### Formation energy and effective electron mass of crystals that contain gallium

The following table gives the formation energy and effective electron mass for 20 crystals that contain gallium. The values are results of PBEsol calculations run in SIESTA. No calculation is involved in the mean atomic mass, which is fixed by the chemical formula.

\begin{tabular}{lrrrr}
\hline
crystal & structure & mean atomic mass (u) & formation energy (eV/atom) & electron mass (mₑ) \\
\hline
AlGa2SbAs2 & I-4m2 & 73.0 & -0.272 & 0.04 \\
Lu3GaO6 & Cm & 69.1 & -3.198 & 0.37 \\
AlGa2In5P8 & Pm & 61.8 & -0.267 & 0.09 \\
Al2Ga3As4P & Cm & 59.4 & -0.391 & 0.08 \\
Ba3Ga2O6 & I4/mmm & 58.9 & -2.489 & 0.32 \\
Cs2NaGaCl6 & P4/mmm & 57.1 & -1.748 & 0.60 \\
AlGa2Ag3S6 & P31m & 56.9 & -0.570 & 0.33 \\
Ga4InP5 & R3m & 54.9 & -0.331 & 0.19 \\
Li2AlGaSe4 & Pc & 53.3 & -1.007 & 0.26 \\
Sr2TaGaO6 & P4/mcc & 52.2 & -2.970 & 1.21 \\
Sr4Ta2AlGaO12 & P4/m & 50.1 & -3.123 & 0.99 \\
ScGaIn6O12 & R3 & 49.8 & -1.929 & 0.20 \\
LaY2GaO6 & P3m1 & 48.2 & -3.058 & 0.63 \\
Sc3GaIn3N7 & R3m & 46.2 & -1.057 & 0.32 \\
Y2GaInO6 & P-6m2 & 45.8 & -2.768 & 0.37 \\
Sc2AlGaIn2N6 & Cm & 41.7 & -1.068 & 0.29 \\
AlGa2N3 & Cm & 34.7 & -1.042 & 0.22 \\
Sc5GaN6 & P-6m2 & 31.5 & -1.868 & 0.50 \\
GaAlN2 & P3m1 & 31.2 & -1.189 & 0.23 \\
LiGaO2 & P4\_12\_12 & 27.2 & -2.072 & 0.40 \\
\hline
\end{tabular}

The formation energy ranges from -3.198 eV/atom for Lu3GaO6 to -0.267 eV/atom for AlGa2In5P8. In general, the effective electron mass is smaller where the formation energy is higher. The trend does not hold for all pairs. The formation energy of AlGa2Ag3S6 is higher than that of ScGaIn6O12 (-0.570 eV/atom against -1.929 eV/atom), but its effective electron mass is larger (0.33 mₑ against 0.20 mₑ). Averaged over the 8 crystals that contain oxygen, the formation energy is -2.701 eV/atom. The average for the other crystals is -0.901 eV/atom.

Not all of these crystals need exist in practice. Calculations of this kind cannot show whether they can be made, and some exist only on paper.